Calculated maximum gap near the Fermi level and maximum atomic spin moment of point defects in crystals that contain oxygen

What follows is a table of 12 point defects in crystals that contain oxygen together with their maximum gap near the Fermi level and maximum atomic spin moment. The values are not measured but calculated, using PBEsol as implemented in VASP.

| crystal | crystal structure | defect | max. gap near the Fermi level (eV) | max. spin moment of an atom (μB) |
|---|---|---|---|---|
| MnCuO2 | P-1 | Ag-doped, cell of 32 atoms | 0.39 | 3.47 |
| LaYO3 | P3m1 | Pb-doped, cell of 30 atoms | 2.87 | 0.21 |
| Ta3NbO10 | Amm2 | As-doped, cell of 28 atoms | 0.75 | 0.34 |
| SiO2 | C2 | 25% Sb | 3.31 | 0.24 |
| ScInSi2O7 | C2 | Zn-doped, cell of 44 atoms | 3.67 | 0.12 |
| TiMnNi2O6 | R3 | Pb-doped, cell of 40 atoms | 0.23 | 2.46 |
| LuBO3 | R-3c | 16.7% Cl | 2.62 | 0.23 |
| ScAlO3 | R32 | 12.5% Mg | 4.29 | 0.07 |
| NaLiNb2O6 | R3 | 8.33% N | 1.70 | 0.48 |
| CrClO | – | Sn-doped, sheet, cell of 24 atoms | 0.65 | 2.80 |
| Y2Si2O7 | C2/m | Y interstitial, cell of 34 atoms | 3.89 | 0.19 |
| Ba2ZrSnO6 | P4/mmm | 8.33% N | 2.54 | 0.49 |

The maximum atomic spin moments range from 0.07 μB for ScAlO3 with 12.5% Mg up to 3.47 μB for Ag-doped MnCuO2. The maximum gap near the Fermi level broadly moves against the maximum atomic spin moment, so that crystals whose maximum atomic spin moment is larger tend to have a maximum gap near the Fermi level that is smaller. The tendency does not hold everywhere. Compared with As-doped Ta3NbO10, Ba2ZrSnO6 with 8.33% N has the larger maximum atomic spin moment (0.49 μB against 0.34 μB) but a maximum gap near the Fermi level that is larger, 2.54 eV against 0.75 eV.